For 9 crystals of three elements, the table gives the band gap, formation energy and volume per atom as r2SCAN calculations in the unnamed plane-wave code yield them. The mean atomic mass does not come from the calculations but follows directly from the formula.

```
crystal	structure	mean atomic mass (u)	band gap (eV)	formation energy (eV/atom)	volume per atom (Å³)
TiWO5	Pmn2_1	45	1.48	-2.65	13.16
Zr3GeO8	I4/mmm	40	0.29	-2.96	10.54
Zr2HfN4	I-42d	60	1.88	-1.61	15.68
TaSiC2	R3m	58	0.00	-0.02	12.26
Si2Ge3C7	Cm	30	0.00	0.66	11.58
Sr3Al2O6	I4/mmm	38	2.64	-3.17	12.89
ZrSi2O6	C222	27	5.60	-3.13	17.04
Si12SnC3	I-4m2	31	0.00	0.35	16.82
SrAlSi	P-6m2	48	0.00	-0.47	24.94
```

Sr3Al2O6 and ZrSi2O6 have nearly the same formation energy, -3.17 eV/atom and -3.13 eV/atom, but their band gap differs clearly: 2.64 eV against 5.60 eV. Crystals with a higher formation energy tend to have a smaller band gap. Zr2HfN4 and Zr3GeO8 run against this trend: Zr2HfN4 has the higher formation energy (-1.61 eV/atom against -2.96 eV/atom), yet its band gap is larger, 1.88 eV against 0.29 eV. The 4 crystals that contain oxygen have a mean band gap of 2.50 eV, the others one of 0.38 eV.